## Calculated elastic constant C12 and transverse speed of sound of crystals of space group I-4 that contain selenium

For 9 crystals of space group I-4 that contain selenium, the elastic constant C12 and transverse speed of sound were computed with PBEsol. The program used was VASP. The table summarises the results.

```
crystal     C12 (GPa)  transverse speed of sound (km/s)
In2CdSe4           22                             1.672
GaCuSiSe4          23                             2.268
ZnAlGaSe4          29                             2.312
GaInAg2Se4         51                             1.680
Al2CdSe4           24                             2.109
HfSnSe4             6                             1.159
GeSnSe4             1                             1.368
ZrSnSe4             7                             1.151
Li2AlGaSe4         26                             2.095
```

There is a general tendency for the elastic constant C12 to be higher where the transverse speed of sound is higher. The tendency does not hold for every pair. Compare GaCuSiSe4 and GaInAg2Se4: GaCuSiSe4 has the higher transverse speed of sound (2.268 km/s against 1.680 km/s), while its elastic constant C12 is lower (23 GPa against 51 GPa). It is useful to divide the table into two groups. For the 3 crystals that contain tin, the mean elastic constant C12 is 5 GPa. For the other crystals it is 29 GPa.